Calculations with r2SCAN in VASP provide the density, minimum direct gap and mean nearest-neighbour distance of the 10 crystals of three elements gathered in the table below. Of the quantities in the table, only the mean atomic mass is not a calculated result, being given by the formula of each crystal.

| crystal | structure | density (g/cm³) | minimum direct gap (eV) | mean atomic mass (u) | mean nearest-neighbour distance (Å) |
|---|---|---|---|---|---|
| Ca4Te3Se | P-4m2 | 3.418 | 3.1 | 78 | 2.983 |
| SrMg2As2 | P-3m1 | 3.800 | 2.2 | 57 | 2.779 |
| HfPbS3 | cubic perovskite | 6.641 | 1.3 | 96 | 2.674 |
| NaLaO2 | R-3m | 5.044 | 4.9 | 48 | 2.481 |
| Ru4Si3Ge | R3 | 8.710 | 0.4 | 70 | 2.397 |
| Al2BAs3 | I-4m2 | 4.067 | 1.2 | 48 | 2.306 |
| Hf3TiO8 | Cmmm | 9.557 | 2.1 | 59 | 2.133 |
| TaNbO5 | P1 | 6.518 | 3.2 | 51 | 1.926 |
| SrAs2O6 | P-31m | 4.918 | 4.6 | 37 | 1.916 |
| LiVO3 | R-3 | 3.649 | 2.9 | 21 | 1.793 |

The largest mean nearest-neighbour distance in the table belongs to Ca4Te3Se and the smallest to LiVO3, the two values being 2.983 Å and 1.793 Å. The mean nearest-neighbour distance and the mean atomic mass tend to go together: where the mean nearest-neighbour distance is larger, the mean atomic mass is mostly higher as well. A departure from this tendency is seen for NaLaO2 and Hf3TiO8. Of the two, NaLaO2 has the larger mean nearest-neighbour distance, 2.481 Å compared with 2.133 Å, whereas its mean atomic mass, 48 u, is lower than the 59 u of Hf3TiO8.